# Results for films with (10-10) faces: mean nearest-neighbour distance and surface energy

Listed below are 9 films with (10-10) faces together with their mean nearest-neighbour distance and surface energy, as calculated with PET-OMAD-S using UPET.

```
crystal         crystal structure    film  mean nearest-neighbour distance (Å)  surface energy (J/m²)
Cd2SeS(10-10)              P6_3mc   7.3 Å                               2.4868                  0.397
ZnSe(10-10)              wurtzite   3.4 Å                               2.3628                  0.302
BaAu5(10-10)               P6/mmm   8.0 Å                               2.8132                  1.062
Pb6SeS5(10-10)              P-3m1  11.1 Å                               2.7587                  0.466
VMoC2(10-10)                 R-3m   5.2 Å                               1.9472                  2.931
AuSn(10-10)             NiAs type   7.6 Å                               2.7658                  0.651
Pb2SeS(10-10)                R-3m   3.7 Å                               2.6967                  0.476
Pd2Si(10-10)                P-62m  16.7 Å                               2.4313                  1.693
Ru(10-10)                     hcp  11.6 Å                               2.6058                  3.193
```

Of all entries, BaAu5(10-10) shows the largest mean nearest-neighbour distance and VMoC2(10-10) the smallest, with values of 2.8132 Å and 1.9472 Å. The surface energy and the mean nearest-neighbour distance show no clear relation in this table.